### Crystals that contain sulfur and their calculated band gaps

For this part of the work we calculated the band gaps of 6 crystals that contain sulfur, using WC as implemented in Quantum ESPRESSO, and the results are collected in the table below. The geometries entering these calculations come from an earlier relaxation with r2SCAN. We list the mean atomic mass only for reference, since it follows from the chemical formula and not from the calculations.

| crystal | structure | band gap (eV) | mean atomic mass (u) |
|---|---|---|---|
| CsYHgS3 | Cmcm | 1.907 | 86.43 |
| AlAgS2 | I-42d | 1.838 | 49.74 |
| RbS3Cl | R3m | 1.547 | 43.42 |
| Rb2Pt3Se2S2 | Fmm2 | 1.140 | 108.69 |
| Nb3S4 | P6_3/m | 0.000 | 58.14 |
| ZrS | NiAs type | 0.000 | 61.64 |

No consistent trend links the band gap to the mean atomic mass across these crystals.